Below you'll find 14 sheets that contain tellurium with their layer spacing and mean nearest-neighbour distance. These are calculated values. The method was LDA, run in SIESTA.

| crystal | form | layer spacing (Å) | mean nearest-neighbour distance (Å) |
|---|---|---|---|
| CoTe2 | turned 180°, Te over Te | 5.897 | 2.508 |
| PtTe | turned 180°, Te over Pt | 6.816 | 2.615 |
| WTe2 | 4 layers | 6.857 | 2.722 |
| HfTe5 | 2 layers | 7.113 | 2.888 |
| TiGePTe2 | 2 layers | 9.943 | 2.647 |
| Bi2Te3 | 2 layers | 10.053 | 3.085 |
| ScSbTe3 | turned 180°, Te over a deeper Te | 10.104 | 2.906 |
| NaSbTeSe | 2 layers | 12.408 | 2.778 |
| GeSb2Te2S2 | 2 layers | 12.658 | 2.786 |
| GeSb2Te2Se2 | 2 layers | 13.067 | 2.860 |
| SnSb2Te2Se2 | 2 layers | 13.242 | 2.931 |
| GeSb2Te3Se | 2 layers | 13.286 | 2.908 |
| ScGeBiTe4 | 2 layers | 13.568 | 2.933 |
| SnBiSbTe4 | parallel, Te over a deeper Te | 13.639 | 3.066 |

Bi2Te3 has the largest mean nearest-neighbour distance in the table, at 3.085 Å. CoTe2 has the smallest, at 2.508 Å. Crystals with a larger layer spacing mostly have a larger mean nearest-neighbour distance as well. It is a tendency, not a strict rule. Against this, GeSb2Te2Se2 has a larger layer spacing than Bi2Te3 (13.067 Å against 10.053 Å). Its mean nearest-neighbour distance, 2.860 Å, is smaller than that of Bi2Te3, 3.085 Å. A further case is NaSbTeSe next to HfTe5. The layer spacing is 12.408 Å for NaSbTeSe and 7.113 Å for HfTe5, which makes it larger for NaSbTeSe. The mean nearest-neighbour distance of NaSbTeSe, at 2.778 Å, is still smaller than that of HfTe5, at 2.888 Å.